Using MACE at the MACE-MPA-0 level, we calculated the density and volume per atom of 14 crystals of space group P4/nmm. The results are tabulated below. The mean atomic mass column is taken from the formula rather than from the calculations.

| crystal | density (g/cm³) | mean atomic mass (u) | volume per atom (Å³) |
|---|---|---|---|
| LaNbAlPbO6 | 7.392 | 56 | 12.63 |
| Zr2CN | 6.812 | 52 | 12.70 |
| TiTaN | 10.553 | 81 | 12.74 |
| WMoSi4 | 8.016 | 65 | 13.54 |
| HfTaN | 14.217 | 124 | 14.54 |
| MoO3 | 4.032 | 36 | 14.82 |
| Cu2Ag3 | 9.558 | 90 | 15.66 |
| Mn2Sb | 7.693 | 77 | 16.67 |
| TaPtGe | 14.478 | 150 | 17.15 |
| GaAu | 12.173 | 133 | 18.19 |
| AgAu | 13.883 | 152 | 18.23 |
| InCu | 8.072 | 89 | 18.35 |
| YCuAs2 | 6.593 | 76 | 19.03 |
| NaAlGe | 3.251 | 41 | 20.87 |

TaPtGe tops the table for density with 14.478 g/cm³, while NaAlGe comes last with 3.251 g/cm³. There is a broad tendency for a higher density to go with a higher mean atomic mass. Compare LaNbAlPbO6 with YCuAs2: the former has the higher density, at 7.392 g/cm³ against 6.593 g/cm³, but its mean atomic mass of 56 u is lower than the 76 u of YCuAs2. Although the atoms of YCuAs2 are heavier than those of LaNbAlPbO6, YCuAs2 has the lower density, because its volume per atom of 19.03 Å³ exceeds the 12.63 Å³ of LaNbAlPbO6. The 3 crystals that contain tantalum have a mean density of 13.083 g/cm³, compared with 7.952 g/cm³ for the rest.